The table lists the calculated minimum direct gap, ionisation energy and electron affinity of 6 films that contain sulfur. All values were obtained with PBEsol+D3 in GPAW. Before these calculations, all structures had been relaxed with r2SCAN.

| crystal | crystal structure | film | minimum direct gap (eV) | ionisation energy (eV) | electron affinity (eV) |
|---|---|---|---|---|---|
| BaCSNCl(010) | P2_1/m | 4.6 Å | 4.19 | 6.449 | 2.3 |
| Cd5SeS4(100) | Imm2 | 6.2 Å | 1.71 | 5.880 | 4.2 |
| GaInS3(11-20) | R3c | 6.4 Å | 1.12 | 6.068 | 4.9 |
| ZnHgTeS(11-20) | P3m1 | 8.6 Å | 1.21 | 5.578 | 4.4 |
| MgBeHgS3(11-20) | P3m1 | 7.7 Å | 1.94 | 5.849 | 3.9 |
| BeS(10-10) | wurtzite | 14.8 Å | 4.97 | 6.267 | 1.5 |

Sorted by minimum direct gap, the crystals appear in exactly the reverse order of their sorting by electron affinity, without exception. Of all entries, GaInS3(11-20) has the largest electron affinity (4.9 eV) and BeS(10-10) the smallest electron affinity (1.5 eV).